Computed maximum shift of a host atom, defect formation energy and outward shift of the neighbours of point defects in crystals that contain gallium

This entry records maximum shift of a host atom, defect formation energy and outward shift of the neighbours of 12 point defects in crystals that contain gallium. The values were calculated with SevenNet-l3i5, using SevenNet.

```
crystal     crystal structure                                               defect  max. shift of a host atom (Å)  defect formation energy (eV)  mean outward shift of neighbours (Å)
Ga2InN3                  P3m1           In vacancy (site 2 of 2), cell of 35 atoms                           0.27                         5.178                                 0.054
AlGa3P4                 P-4m2                         Al vacancy, cell of 31 atoms                           0.20                         3.649                                -0.198
Ga4InAs5                  R3m           As vacancy (site 2 of 5), cell of 29 atoms                           0.05                         2.620                                 0.029
AlGa3In4N8                P-4  N vacancy (next to 1 Ga and 3 In), cell of 31 atoms                           0.28                         2.096                                -0.073
Al2GaN3                  P3m1    Ga-on-Al antisite (site 1 of 2), cell of 24 atoms                           0.06                         1.841                                 0.051
GaP               zinc blende                          P vacancy, cell of 31 atoms                           0.08                         1.784                                -0.082
GaAlSb2                  P3m1    Sb-on-Ga antisite (site 2 of 3), cell of 36 atoms                           0.27                         1.120                                 0.189
GaInN2                   P3m1                  In-on-Ga antisite, cell of 36 atoms                           0.16                         0.860                                 0.156
GaAs              zinc blende                  As-on-Ga antisite, cell of 32 atoms                           0.07                         0.409                                 0.068
AlGa4As2P3               Imm2                   P-on-As antisite, cell of 30 atoms                           0.08                        -0.144                                -0.079
LaGa3Pd2               P6/mmm                  Pd-on-Ga antisite, cell of 36 atoms                           0.14                        -0.257                                 0.014
AlGa2As3                I-4m2                  Al-on-Ga antisite, cell of 54 atoms                           0.01                        -0.315                                -0.008
```

The largest outward shift of the neighbours was found for the Sb-on-Ga antisite in GaAlSb2, at 0.189 Å. The smallest outward shift of the neighbours was that of the Al vacancy in AlGa3P4, at -0.198 Å. The data gave no sign of a clear link between outward shift of the neighbours and maximum shift of a host atom. The 3 crystals that contain phosphorus had a mean outward shift of the neighbours of -0.120 Å, the others one of 0.053 Å.

Only neutral defects were considered. Their energies assume exchange of atoms with the pure elements.